The table lists the density, maximum zone-centre phonon frequency without LO shift and volume per atom of 16 crystals of space group P-42m. I calculated all values with PET-OMat-S in UPET.

```json
[
  {"crystal": "Co8BN", "density (g/cm³)": 7.75, "max. phonon at Γ, no LO shift (cm⁻¹)": 636.12, "volume per atom (Å³)": 10.6},
  {"crystal": "Cd3Hg3P4", "density (g/cm³)": 6.97, "max. phonon at Γ, no LO shift (cm⁻¹)": 234.81, "volume per atom (Å³)": 25.3},
  {"crystal": "Cd3Cu3P4", "density (g/cm³)": 5.50, "max. phonon at Γ, no LO shift (cm⁻¹)": 307.09, "volume per atom (Å³)": 19.7},
  {"crystal": "Zn3Sn3As4", "density (g/cm³)": 5.36, "max. phonon at Γ, no LO shift (cm⁻¹)": 162.26, "volume per atom (Å³)": 26.4},
  {"crystal": "Mg2CdCu3As4", "density (g/cm³)": 5.22, "max. phonon at Γ, no LO shift (cm⁻¹)": 256.33, "volume per atom (Å³)": 20.7},
  {"crystal": "AlGa2BN4", "density (g/cm³)": 4.93, "max. phonon at Γ, no LO shift (cm⁻¹)": 739.22, "volume per atom (Å³)": 9.8},
  {"crystal": "Zn2CdP2", "density (g/cm³)": 4.91, "max. phonon at Γ, no LO shift (cm⁻¹)": 353.15, "volume per atom (Å³)": 20.6},
  {"crystal": "Mg3Cd3Sb4", "density (g/cm³)": 4.78, "max. phonon at Γ, no LO shift (cm⁻¹)": 230.49, "volume per atom (Å³)": 31.2},
  {"crystal": "Mg3Cd3As4", "density (g/cm³)": 4.61, "max. phonon at Γ, no LO shift (cm⁻¹)": 278.75, "volume per atom (Å³)": 25.6},
  {"crystal": "ScAlGa2N4", "density (g/cm³)": 4.55, "max. phonon at Γ, no LO shift (cm⁻¹)": 676.00, "volume per atom (Å³)": 12.2},
  {"crystal": "Mn3CuF8", "density (g/cm³)": 4.38, "max. phonon at Γ, no LO shift (cm⁻¹)": 405.67, "volume per atom (Å³)": 12.0},
  {"crystal": "ScGaB2N4", "density (g/cm³)": 4.36, "max. phonon at Γ, no LO shift (cm⁻¹)": 859.51, "volume per atom (Å³)": 9.2},
  {"crystal": "Mn3ZnF8", "density (g/cm³)": 4.36, "max. phonon at Γ, no LO shift (cm⁻¹)": 451.63, "volume per atom (Å³)": 12.1},
  {"crystal": "NaLi2HfCuSe4", "density (g/cm³)": 4.14, "max. phonon at Γ, no LO shift (cm⁻¹)": 355.00, "volume per atom (Å³)": 26.5},
  {"crystal": "Mg3Cd3P4", "density (g/cm³)": 3.84, "max. phonon at Γ, no LO shift (cm⁻¹)": 322.55, "volume per atom (Å³)": 23.1},
  {"crystal": "Si14SnC", "density (g/cm³)": 2.78, "max. phonon at Γ, no LO shift (cm⁻¹)": 609.86, "volume per atom (Å³)": 19.6}
]
```

At the top of the volume per atom range is Mg3Cd3Sb4 with 31.2 Å³, and at the bottom is ScGaB2N4 with 9.2 Å³. Crystals with a larger volume per atom mostly have a lower maximum zone-centre phonon frequency without LO shift. The tendency does not hold for NaLi2HfCuSe4 and Mg2CdCu3As4. With 26.5 Å³ against 20.7 Å³, NaLi2HfCuSe4 has the larger volume per atom, but its maximum zone-centre phonon frequency without LO shift, 355.00 cm⁻¹, is higher than that of Mg2CdCu3As4, 256.33 cm⁻¹.